What follows is a table of work function, surface energy and band gap for 13 films that contain aluminium, all of it calculated with PBE in VASP.

\begin{tabular}{lrrrrr}
\hline
crystal & crystal structure & film & work function (eV) & surface energy (J/m²) & band gap (eV) \\
\hline
Al2Cu2Pt(001) & C2/m & 17.8 Å & 3.777 & 1.43 & 0.0 \\
ZrAlN2(10-10) & P-3m1 & 5.2 Å & 3.981 & 1.62 & 0.0 \\
TiAl(110) & P4/mmm & 6.0 Å & 4.032 & 1.69 & 0.0 \\
MgAl2Cu(001) & Cmcm & 10.7 Å & 4.204 & 1.40 & 0.0 \\
Al4Ni3(001) & C2/m & 13.7 Å & 4.386 & 1.40 & 0.0 \\
MnAlInCu(110) & P4mm & 8.4 Å & 4.388 & 0.92 & 0.0 \\
Al2InN3(10-10) & P-3m1 & 10.5 Å & 4.508 & 2.68 & 0.0 \\
MnAl2Ni(110) & P4/mmm & 4.0 Å & 4.517 & 1.74 & 0.0 \\
ZnAl3FeNi3(110) & P4mm & 4.1 Å & 4.529 & 1.61 & 0.0 \\
Al3Ni2(10-10) & P-3m1 & 10.5 Å & 4.596 & 2.16 & 0.0 \\
Ga3AlN4(010) & C2/m & 7.5 Å & 4.694 & 2.00 & 0.0 \\
AlCo2Si2(10-10) & P-3m1 & 10.2 Å & 4.720 & 2.20 & 0.0 \\
Al2PN(10-10) & R-3m & 4.6 Å & 4.858 & 0.50 & 0.0 \\
\hline
\end{tabular}

The surface energies range from 0.50 J/m² for Al2PN(10-10) up to 2.68 J/m² for Al2InN3(10-10). There is no obvious pattern connecting the surface energy with the work function in this set. The 3 crystals that contain copper average 1.25 J/m² in surface energy. The remaining ones average 1.76 J/m².